Values of mean nearest-neighbour distance, shear modulus and Debye temperature in crystals that contain selenium

For 9 crystals that contain selenium, the mean nearest-neighbour distance, shear modulus and Debye temperature were calculated with PBEsol in GPAW and are given below.

```
crystal        structure  mean nearest-neighbour distance (Å)  shear modulus (GPa)  elastic Debye temperature (K)
Hg4Se3S             P3m1                                2.620                   14                          147.0
Ag6AsPSe8             Pm                                2.410                   10                          149.6
CdHg2Se3          Cmc2_1                                2.641                   14                          152.5
Zn2Cd2Te3Se         P3m1                                2.626                   17                          186.6
GaAgSe2            P-4m2                                2.486                   18                          205.8
MgZnTeSe            Pmm2                                2.545                   18                          220.7
ZnSe         zinc blende                                2.440                   29                          274.3
MnSe           NiAs type                                2.605                   34                          295.4
MgZn3Se4           Pm-3m                                2.659                   39                          318.4
```

Across the table, shear modulus and Debye temperature largely rise together. Hg4Se3S and Ag6AsPSe8 do not follow this: Hg4Se3S has the higher shear modulus (14 GPa against 10 GPa), but its Debye temperature is lower (147.0 K against 149.6 K). MgZn3Se4 has the highest shear modulus in the table (39 GPa), and Ag6AsPSe8 has the lowest shear modulus (10 GPa).